The table below lists the volume per atom, elastic constant C12, maximum zone-centre phonon frequency without LO shift and longitudinal speed of sound of 7 crystals that contain zirconium, all calculated with MACE-MPA-0 in MACE.

```
crystal      structure  volume per atom (Å³)  C12 (GPa)  max. phonon at Γ, no LO shift (cm⁻¹)  longitudinal speed of sound (km/s)
Zr3HfSi4O4        I4mm                13.298      133.0                                483.31                                6.97
Ba2ZrPbO6        Fm-3m                15.909       79.7                                711.79                                5.60
ZrHf3N4          Pm-3m                11.792      160.5                                475.61                                6.07
Ba2ZrHfO6       P4/mmm                15.148       85.0                                723.73                                6.26
ZrAl3       Cu3Au type                17.147       74.8                                321.09                                6.73
ZrHf2C2N         P-3m1                12.458      149.9                                578.75                                6.88
SrZrRu2Si2        P4mm                20.375       78.8                                322.99                                5.10
```

Looking down the column, ZrHf3N4 has the highest elastic constant C12 in the table (160.5 GPa), while ZrAl3 has the lowest (74.8 GPa). As a general pattern, the volume per atom tends to be smaller where the elastic constant C12 is higher. Some crystals may not follow it. Looking closely, SrZrRu2Si2 and ZrAl3 do not fit the pattern. The elastic constant C12 is 78.8 GPa for SrZrRu2Si2 and 74.8 GPa for ZrAl3, while the volume per atom is 20.375 Å³ for SrZrRu2Si2 and 17.147 Å³ for ZrAl3, so the volume per atom of SrZrRu2Si2 is larger.